### Table of transverse speed of sound and minimum optical phonon frequency for a set of crystals that contain iridium

Calculations with r2SCAN in the unnamed plane-wave code have now been completed for 13 crystals that contain iridium, and the table presents the resulting transverse speed of sound and minimum optical phonon frequency.

<table>
<tr><th>crystal</th><th>transverse speed of sound (km/s)</th><th>min. optical phonon at Γ (cm⁻¹)</th></tr>
<tr><td>Ir2Sb (antifluorite)</td><td>2.147</td><td>156.15</td></tr>
<tr><td>Ta2IrW (P4/mmm)</td><td>2.220</td><td>109.84</td></tr>
<tr><td>PtIrWMo (Pmm2)</td><td>3.166</td><td>106.00</td></tr>
<tr><td>CuIrWMo (Pmm2)</td><td>2.676</td><td>97.86</td></tr>
<tr><td>CuAgIrRu (P4mm)</td><td>2.685</td><td>92.21</td></tr>
<tr><td>TiAgIr2 (P4/mmm)</td><td>2.735</td><td>91.09</td></tr>
<tr><td>AlCuIr2 (P3m1)</td><td>2.879</td><td>87.50</td></tr>
<tr><td>IrSb3 (Im-3)</td><td>2.747</td><td>85.47</td></tr>
<tr><td>AgIrW2 (Pmm2)</td><td>2.608</td><td>81.63</td></tr>
<tr><td>Al3NiPtIr (P4mm)</td><td>2.683</td><td>74.98</td></tr>
<tr><td>AgRhIr2 (P3m1)</td><td>2.471</td><td>64.01</td></tr>
<tr><td>Pt2RhIr (P3m1)</td><td>2.233</td><td>51.23</td></tr>
<tr><td>IrGe (C2/m)</td><td>2.601</td><td>-73.24</td></tr>
</table>

No clear relation between transverse speed of sound and minimum optical phonon frequency is apparent in this table.

Any negative entry in the table of phonon frequencies should be read as an imaginary frequency. Such a value indicates that the structure, as given, is not stable.